Screening crystals of space group Pmm2 that contain palladium by transverse speed of sound and volume per atom

The transverse speed of sound and volume per atom shown below for 11 crystals of space group Pmm2 that contain palladium were calculated with MACE-MPA-0, with every run done in MACE 0.3.16.

```
crystal,transverse speed of sound (km/s),volume per atom (Å³)
NiPdSiGe,2.242,13.8
FeNiPdPt,2.599,13.8
CoNiPd2,2.586,13.4
MnFe2Ni5Pd4,2.936,13.0
Mn2Ni6Pd3Pt,2.722,13.0
Fe3CoNi4Pd4,2.954,12.9
Co2Ni6Pd3Pt,2.743,12.6
MnFe2Ni6Pd3,3.058,12.6
Fe2Ni4PdPt,2.901,12.5
MnCoNi5Pd,3.178,11.8
CoNi6Pd,2.960,11.5
```

On the whole, the higher the transverse speed of sound, the smaller the volume per atom. MnFe2Ni5Pd4 goes against the trend when set beside Co2Ni6Pd3Pt. Its transverse speed of sound is higher, 2.936 km/s against 2.743 km/s, while its volume per atom is larger, 13.0 Å³ against 12.6 Å³.